**Minimum direct gap, volume per atom, effective hole mass and density for a set of crystals of three elements**

Listed here are 11 crystals of three elements with their minimum direct gap, volume per atom, effective hole mass and density, calculated with r2SCAN in the unnamed plane-wave code.

```json
[
  {"crystal": "Be3CdO4", "structure": "I-42m", "minimum direct gap (eV)": 3.755, "volume per atom (Å³)": 8.7, "hole mass (mₑ)": 2.295, "density (g/cm³)": 4.84},
  {"crystal": "MgWN2", "structure": "P6_3/mmc", "minimum direct gap (eV)": 1.879, "volume per atom (Å³)": 9.7, "hole mass (mₑ)": 0.370, "density (g/cm³)": 10.13},
  {"crystal": "ScAlN2", "structure": "P-6m2", "minimum direct gap (eV)": 2.310, "volume per atom (Å³)": 11.7, "hole mass (mₑ)": 0.401, "density (g/cm³)": 3.55},
  {"crystal": "BePbN2", "structure": "I-42d", "minimum direct gap (eV)": 0.488, "volume per atom (Å³)": 11.9, "hole mass (mₑ)": 0.220, "density (g/cm³)": 8.54},
  {"crystal": "Zn3CdO4", "structure": "R3m", "minimum direct gap (eV)": 0.535, "volume per atom (Å³)": 12.8, "hole mass (mₑ)": 0.415, "density (g/cm³)": 6.05},
  {"crystal": "HfRhBi", "structure": "half-Heusler", "minimum direct gap (eV)": 0.520, "volume per atom (Å³)": 21.6, "hole mass (mₑ)": 0.225, "density (g/cm³)": 12.55},
  {"crystal": "GaInAs2", "structure": "Pmn2_1", "minimum direct gap (eV)": 0.344, "volume per atom (Å³)": 25.5, "hole mass (mₑ)": 0.064, "density (g/cm³)": 5.45},
  {"crystal": "ThPtSn", "structure": "half-Heusler", "minimum direct gap (eV)": 0.877, "volume per atom (Å³)": 26.2, "hole mass (mₑ)": 0.175, "density (g/cm³)": 11.55},
  {"crystal": "Ba2MgS3", "structure": "P-3m1", "minimum direct gap (eV)": 2.848, "volume per atom (Å³)": 27.4, "hole mass (mₑ)": 0.589, "density (g/cm³)": 3.99},
  {"crystal": "Na4HgSb2", "structure": "R-3m", "minimum direct gap (eV)": 1.230, "volume per atom (Å³)": 33.7, "hole mass (mₑ)": 0.570, "density (g/cm³)": 3.77},
  {"crystal": "ZnPbTe2", "structure": "R3m", "minimum direct gap (eV)": 1.621, "volume per atom (Å³)": 36.9, "hole mass (mₑ)": 0.416, "density (g/cm³)": 5.94}
]
```

There is a tendency for the minimum direct gap to increase with the effective hole mass. Compare Na4HgSb2 and ScAlN2. The effective hole mass is 0.570 mₑ for Na4HgSb2 and 0.401 mₑ for ScAlN2. The minimum direct gap of Na4HgSb2, 1.230 eV, is nevertheless smaller than that of ScAlN2, 2.310 eV. At 3.755 eV, the minimum direct gap of Be3CdO4 is the largest in the set. The minimum direct gap of GaInAs2 is the smallest, at 0.344 eV.